For this part of the report, 6 crystals of three elements were calculated with WC in GPAW 26.7.0, and their bulk modulus and volume per atom are given in the table.

```
crystal	structure	bulk modulus (GPa)	volume per atom (Å³)
AlGaBi2	P-4m2	43	31.88
ZrNiSn	half-Heusler	135	18.65
ScNiSb	half-Heusler	115	18.31
InB3P4	P-43m	126	14.64
Si2GeSn	P-4m2	70	24.10
InAlSb2	P-4m2	49	31.51
```

I found that a higher bulk modulus usually went together with a smaller volume per atom. ZrNiSn and ScNiSb went against this. With 135 GPa, ZrNiSn had a higher bulk modulus than ScNiSb, which had 115 GPa. Even so, the volume per atom of ZrNiSn, 18.65 Å³, was larger than that of ScNiSb, 18.31 Å³.